The following table holds calculated values of the band gap and density for 10 crystals of space group Cmc2_1. The calculations were done with r2SCAN+D3(BJ) in GPAW. The mean atomic mass is not a result of the calculations but follows directly from the formula.

```
crystal,band gap (eV),mean atomic mass (u),density (g/cm³)
HgI2,2.1,151,6.3
In2Te5,1.0,124,5.9
HgBr2,2.6,120,6.3
ZrGeTe4,0.5,112,6.3
HgCl2,3.1,90,5.5
HBr,5.3,40,3.1
BrF3,2.6,34,3.6
ScHO2,5.0,19,3.1
HCl,6.5,18,1.7
AlHO2,6.2,15,3.1
```

A tendency can be seen for the band gap to be smaller where the density is higher. An exception is seen with HgBr2 and In2Te5: HgBr2 has the higher density (6.3 g/cm³ against 5.9 g/cm³), yet its band gap (2.6 eV) is larger than that of In2Te5 (1.0 eV). The mean density is 2.8 g/cm³ among the 4 crystals that contain hydrogen and 5.7 g/cm³ among the others.